## Comparing minimum direct gaps across crystals that contain selenium

For this part of the report we calculated the minimum direct gaps of 14 crystals that contain selenium using PBE0@PBE in GPAW, and the results are collected in the table. The geometries were relaxed first, using PBE+D3(BJ), and then kept fixed for these calculations. The mean atomic mass column is simply worked out from each formula.

| crystal | structure | mean atomic mass (u) | minimum direct gap (eV) |
|---|---|---|---|
| Sn3SeS5 | P3m1 | 66 | 2.7 |
| La2Se3 | R-3m | 103 | 3.9 |
| HfSeS | P3m1 | 97 | 3.2 |
| Mo2SeS3 | Pm | 61 | 2.4 |
| W3MoSe12 | P4 | 100 | 1.4 |
| Ga2InSe2S | Cm | 74 | 2.1 |
| W4SeS7 | Pm | 87 | 2.6 |
| As2Se3 | C2/m | 77 | 1.7 |
| HfSeS | Pm | 97 | 1.9 |
| MgIn2Se4 | spinel | 81 | 2.4 |
| Bi2TeSe2 | R-3m | 141 | 1.5 |
| ZnSnSe2 | R3m | 86 | 1.3 |
| Al4Se3S | Pm | 47 | 2.6 |
| Zr2Se3S3 | Pm | 64 | 2.1 |

La2Se3 comes out with the largest minimum direct gap in the table, 3.9 eV, while ZnSnSe2 has the smallest, 1.3 eV. The mean atomic mass and the minimum direct gap do not seem to be connected in any clear way here. W4SeS7 (87 u) and ZnSnSe2 (86 u) hardly differ in mean atomic mass. Their minimum direct gaps, however, are 2.6 eV and 1.3 eV.